**Density, mean nearest-neighbour distance and band gap across a set of crystals of space group R-3 that contain oxygen**

What follows is a table of 12 crystals of space group R-3 that contain oxygen together with their density, mean nearest-neighbour distance and band gap. The values are not measured but calculated, using PBE as implemented in Quantum ESPRESSO 7.5.

\begin{tabular}{lrrr}
\hline
crystal & density (g/cm³) & mean nearest-neighbour distance (Å) & band gap (eV) \\
\hline
MnFeC2O6 & 3.8 & 1.475 & 0.00 \\
Si5P6O25 & 2.7 & 1.565 & 5.61 \\
ZnSiO3 & 5.0 & 1.833 & 3.61 \\
TiZnO3 & 5.0 & 1.914 & 3.08 \\
ZnGeO3 & 6.0 & 1.925 & 2.14 \\
NbRu3O8 & 7.2 & 2.012 & 0.00 \\
La2MgCrO6 & 6.2 & 2.038 & 0.00 \\
Sc4Zr2TiO12 & 4.5 & 2.058 & 3.07 \\
Sc4Zr3O12 & 4.6 & 2.076 & 3.90 \\
Y6MoO12 & 5.3 & 2.103 & 2.34 \\
La2MgMoO6 & 6.4 & 2.108 & 0.00 \\
Ba2LaIrO6 & 7.2 & 2.193 & 0.00 \\
\hline
\end{tabular}

Among the 3 crystals that contain lanthanum, the band gap is 0.00 eV on average, while the remaining crystals give a mean of 2.64 eV. A tendency can be seen between the two properties, in that a higher density usually comes with a smaller band gap. A departure from this tendency is seen for Y6MoO12 and MnFeC2O6. Of the two, Y6MoO12 has the higher density, 5.3 g/cm³ compared with 3.8 g/cm³, whereas its band gap, 2.34 eV, is larger than the 0.00 eV of MnFeC2O6.